Mean nearest-neighbour distance, work function and density of states near the Fermi level of films that contain silicon

For this part of the report, 8 films that contain silicon were calculated with PBE in VASP 6.6.1, and their mean nearest-neighbour distance, work function and density of states near the Fermi level are given in the table.

```
crystal         crystal structure                     film  mean nearest-neighbour distance (Å)  work function (eV)  DOS within 0.2 eV of the Fermi level (states/eV per atom)
ZrSi(010)                    Cmcm                   14.9 Å                                 2.65                3.23                                                      0.689
HfTiSi2(010)               P2_1/m                    7.4 Å                                 2.50                3.75                                                      0.594
Ni2SiGe(010)               Pmc2_1                    5.7 Å                                 2.29                4.39                                                      0.658
TiTaSi2(11-20)               R-3m                    7.2 Å                                 2.51                4.52                                                      0.787
RhSi(010)                       –   9 Å, Rh at the surface                                 2.39                4.55                                                      0.312
TiSi2(010)                      –  10 Å, Si at the surface                                 2.52                4.61                                                      0.543
Si2C(010)                    C2/m                    6.5 Å                                 1.75                4.63                                                      0.236
Si5SnC2(010)                   Cm                    7.1 Å                                 2.01                4.68                                                      0.212
```

At the top end, the density of states near the Fermi level of TiTaSi2(11-20) was 0.787 states/eV per atom. At the bottom end was Si5SnC2(010), with a density of states near the Fermi level of 0.212 states/eV per atom. When the crystals were compared, those with a higher density of states near the Fermi level mostly had a smaller work function. An exception to this was TiTaSi2(11-20): its density of states near the Fermi level (0.787 states/eV per atom) was higher than that of HfTiSi2(010) (0.594 states/eV per atom), but its work function (4.52 eV) was larger than that of HfTiSi2(010) (3.75 eV). Averaged over the 3 crystals that contain titanium, the density of states near the Fermi level was 0.641 states/eV per atom. For the other crystals it was 0.421 states/eV per atom.